The following table gives shear modulus, bulk modulus and volume per atom for 11 crystals that contain antimony. These are calculated values, obtained with SevenNet at the SevenNet-0 level.

| crystal | structure | shear modulus (GPa) | bulk modulus (GPa) | volume per atom (Å³) |
|---|---|---|---|---|
| ZrNi2Sb | P6_3/mmc | 32 | 142 | 16.1 |
| Li2TaSbO6 | R-3 | 90 | 138 | 10.8 |
| VFeSb | half-Heusler | 17 | 120 | 16.4 |
| LuNiSb | half-Heusler | 35 | 100 | 20.5 |
| Sr4IrSbO8 | C2/m | 41 | 94 | 15.0 |
| TaBi2SbO8 | Cm | 48 | 80 | 14.2 |
| AlGa7SbP7 | Cm | 29 | 71 | 21.7 |
| Al5Sb2As3 | Imm2 | 24 | 59 | 25.9 |
| SiSbAsO7 | P6_3 | 29 | 58 | 14.4 |
| Al2Ga5Sb4P3 | R3m | 17 | 47 | 25.7 |
| In3SbAsP | Imm2 | 15 | 43 | 30.6 |

The highest shear modulus belongs to Li2TaSbO6 (90 GPa) and the lowest to In3SbAsP (15 GPa). There is a general tendency for the shear modulus to be lower where the volume per atom is larger. LuNiSb and SiSbAsO7 are an exception: the volume per atom of LuNiSb is larger (20.5 Å³ against 14.4 Å³), but its shear modulus of 35 GPa is higher than that of SiSbAsO7 (29 GPa).